For 11 crystals of two elements I ran PET-OMAD-S calculations in UPET 0.3.1 to get the volume per atom, bulk modulus and basal-plane thermal expansion coefficient at 300 K. The values are in the table.

| crystal | structure | volume per atom (Å³) | bulk modulus (GPa) | basal-plane thermal expansion coefficient at 300 K (×10⁻⁶/K) |
|---|---|---|---|---|
| K3As | P6_3/mmc | 36.485 | 13.37 | 46 |
| Na3As | P6_3/mmc | 24.873 | 22.52 | 42 |
| Hf2Cd | I4/mmm | 20.948 | 83.23 | 17 |
| TaPt | P4/mmm | 15.857 | 236.00 | 13 |
| LuAg2 | I4/mmm | 19.721 | 89.29 | 12 |
| CdPt | WC type | 16.790 | 155.52 | 11 |
| TaN | NiAs type | 10.635 | 319.66 | 10 |
| HfO2 | P4_2/nmc | 10.867 | 182.08 | 9 |
| CuIr | WC type | 12.964 | 250.17 | 8 |
| BaO | P6_3/mmc | 24.386 | 59.19 | 7 |
| SiO2 | rutile | 7.864 | 281.15 | 6 |

As a rough rule, a larger basal-plane thermal expansion coefficient at 300 K comes with a larger volume per atom in these crystals. TaPt and BaO do not fit the trend: basal-plane thermal expansion coefficient at 300 K 13 ×10⁻⁶/K against 7 ×10⁻⁶/K, yet volume per atom 15.857 Å³ against 24.386 Å³, so the volume per atom of TaPt is smaller. I split the table: the 3 crystals that contain oxygen average 7 ×10⁻⁶/K in basal-plane thermal expansion coefficient at 300 K, the remaining ones 20 ×10⁻⁶/K. Of all rows, K3As shows the largest basal-plane thermal expansion coefficient at 300 K, at 46 ×10⁻⁶/K. The smallest basal-plane thermal expansion coefficient at 300 K belongs to SiO2, at 6 ×10⁻⁶/K.